Calculated mean nearest-neighbour distance and density of crystals of space group P4/nmm

The table lists 7 crystals of space group P4/nmm with their mean nearest-neighbour distance and density, calculated with PET-OMAD-S in UPET. The column of mean atomic mass was obtained from the formula alone.

```json
[
  {"crystal": "BaMgSi", "mean atomic mass (u)": 63.2, "mean nearest-neighbour distance (Å)": 3.00, "density (g/cm³)": 3.842},
  {"crystal": "BaNiS2", "mean atomic mass (u)": 65.0, "mean nearest-neighbour distance (Å)": 2.48, "density (g/cm³)": 5.213},
  {"crystal": "LaAl2Pd2", "mean atomic mass (u)": 81.1, "mean nearest-neighbour distance (Å)": 2.68, "density (g/cm³)": 7.013},
  {"crystal": "SrGa2CdPd", "mean atomic mass (u)": 89.2, "mean nearest-neighbour distance (Å)": 2.72, "density (g/cm³)": 6.975},
  {"crystal": "LiAuSb", "mean atomic mass (u)": 108.6, "mean nearest-neighbour distance (Å)": 2.77, "density (g/cm³)": 8.248},
  {"crystal": "SrAu2As2", "mean atomic mass (u)": 126.3, "mean nearest-neighbour distance (Å)": 2.74, "density (g/cm³)": 9.725},
  {"crystal": "Pb2SeS", "mean atomic mass (u)": 131.4, "mean nearest-neighbour distance (Å)": 2.95, "density (g/cm³)": 8.049}
]
```

The mean atomic mass and the density tend to increase together. Against the tendency, the density of SrGa2CdPd is lower than that of LaAl2Pd2 (6.975 g/cm³ against 7.013 g/cm³), although SrGa2CdPd has the higher mean atomic mass (89.2 u against 81.1 u). SrAu2As2 has the highest density (9.725 g/cm³) and BaMgSi the lowest density (3.842 g/cm³).